# Crystals that contain germanium: density and mean nearest-neighbour distance

Calculations with SevenNet-0 in SevenNet 0.13.0 give the density and mean nearest-neighbour distance of the 6 crystals that contain germanium listed in the table below. The mean atomic mass needs no calculation of this kind, since the formula determines it.

| crystal | density (g/cm³) | mean atomic mass (u) | mean nearest-neighbour distance (Å) |
|---|---|---|---|
| GeO2 (P4_12_12) | 3.68 | 34.9 | 1.763 |
| ZrGe2SnO6 (I4mm) | 5.37 | 45.1 | 2.058 |
| ZrHfTiGeO8 (I-4) | 6.64 | 43.2 | 1.883 |
| Si2GeC (P6_3mc) | 3.94 | 35.2 | 2.023 |
| Si2Ge3Sn2C (Pm) | 4.94 | 65.4 | 2.247 |
| NiPt3Si3Ge (Pm) | 11.15 | 100.1 | 2.427 |

The mean atomic mass tends to follow the mean nearest-neighbour distance. Crystals whose mean nearest-neighbour distance is larger mostly show a higher mean atomic mass, though not in every case. Si2GeC is an exception: its mean nearest-neighbour distance is larger than that of ZrHfTiGeO8 (2.023 Å against 1.883 Å), yet its mean atomic mass is lower, 35.2 u against 43.2 u. Of all the crystals in the table, NiPt3Si3Ge has the largest mean nearest-neighbour distance, 2.427 Å, and GeO2 the smallest, 1.763 Å.